**The band gaps of crystals that contain oxygen compared**

The band gaps of 10 crystals that contain oxygen were calculated with evGW0@r2SCAN in VASP, and the results are collected in the following table. Before these calculations, the structures were relaxed with HSE06, a different method. Unlike the other columns, the mean atomic mass needs no calculation of this kind, since it follows from the formula.

```
crystal             band gap (eV)  mean atomic mass (u)
NbInO4 (P2/c)               5.155                    45
Zn2GeSnO6 (R3)              4.249                    42
TiZn2SnO6 (R3)              4.937                    39
SrCu2O2 (I4_1/amd)          2.712                    49
Zr3SnO8 (Immm)              4.522                    43
BaCaSn2O6 (P4/mmm)          3.530                    51
Zr2HfTiS4O4 (C2)            1.883                    50
BaTi2PbO6 (Pmm2)            4.423                    54
BaCu2O2 (I4_1/amd)          2.164                    59
ZrO2 (rutile)               5.546                    41
```

The band gap is largest for ZrO2, at 5.546 eV, and smallest for Zr2HfTiS4O4, at 1.883 eV. Broadly speaking, the crystals with a higher mean atomic mass are those with a smaller band gap, though the link is a tendency rather than a rule. BaTi2PbO6 and SrCu2O2 go against this tendency. BaTi2PbO6 has the higher mean atomic mass (54 u against 49 u), yet its band gap is larger: 4.423 eV against 2.712 eV.